**Calculated elastic constant C44, longitudinal speed of sound, lattice parameter a and transverse speed of sound across crystals of the CsCl type that contain palladium**

Below are 6 crystals of the CsCl type that contain palladium. For each one the table gives the elastic constant C44, longitudinal speed of sound, lattice parameter a and transverse speed of sound, as calculated with MACE-MPA-0 in MACE.

```
crystal  C44 (GPa)  longitudinal speed of sound (km/s)   a (Å)  transverse speed of sound (km/s)
ScPd          40.5                                4.56  3.3141                               2.2
InPd          43.6                                3.64  3.2918                               1.5
LiPd          46.3                                3.84  2.9976                               2.1
HfPd          47.5                                3.76  3.3270                               1.6
MgPd          55.4                                4.43  3.1793                               2.2
AlPd          76.8                                5.15  3.0619                               2.3
```

In most cases, the crystals with a higher transverse speed of sound also show a higher longitudinal speed of sound. At the top end of the longitudinal speed of sound range sits AlPd with 5.15 km/s, and at the bottom end sits InPd with 3.64 km/s.